Crystals of space group R-3m that contain nitrogen and their calculated shear modulus, elastic constant C13, elastic constant C33 and bulk modulus

The table below lists the shear modulus, elastic constant C13, elastic constant C33 and bulk modulus of 14 crystals of space group R-3m that contain nitrogen, all of which were calculated with PBE in the unnamed plane-wave code.

| crystal | shear modulus (GPa) | C13 (GPa) | C33 (GPa) | bulk modulus (GPa) |
|---|---|---|---|---|
| SiGe3Sn2N8 | 125 | 74.3 | 446.0 | 201.43 |
| ZrGeN2 | 94 | 76.9 | 316.6 | 153.27 |
| Al3In2N5 | 133 | 78.2 | 479.9 | 207.79 |
| HfGeN2 | 97 | 79.7 | 329.0 | 158.53 |
| Ga3In2N5 | 95 | 79.8 | 401.2 | 184.32 |
| Y3In2N5 | 82 | 80.5 | 291.5 | 157.14 |
| GeSnN2 | 68 | 85.3 | 212.7 | 140.17 |
| Sc3AlN4 | 145 | 87.2 | 452.6 | 207.81 |
| Sc4AlN5 | 146 | 87.3 | 445.8 | 205.85 |
| Sc4GaN5 | 120 | 88.4 | 413.7 | 199.34 |
| Sc3In2N5 | 108 | 88.6 | 354.5 | 183.32 |
| HfTi4N5 | 178 | 169.9 | 473.9 | 267.12 |
| Nb5C2N3 | 148 | 207.9 | 440.8 | 293.86 |
| TiTaN2 | 162 | 221.9 | 458.8 | 297.11 |

The shear modulus spans a range from 68 GPa for GeSnN2 up to 178 GPa for HfTi4N5. On the whole, the bulk modulus is higher where the shear modulus is higher, even if not every pair of crystals follows this pattern. Not all crystals follow the trend, as ZrGeN2 and Y3In2N5 show. The shear modulus is higher for ZrGeN2 (94 GPa versus 82 GPa), but the bulk modulus of ZrGeN2, 153.27 GPa, is lower than that of Y3In2N5, 157.14 GPa.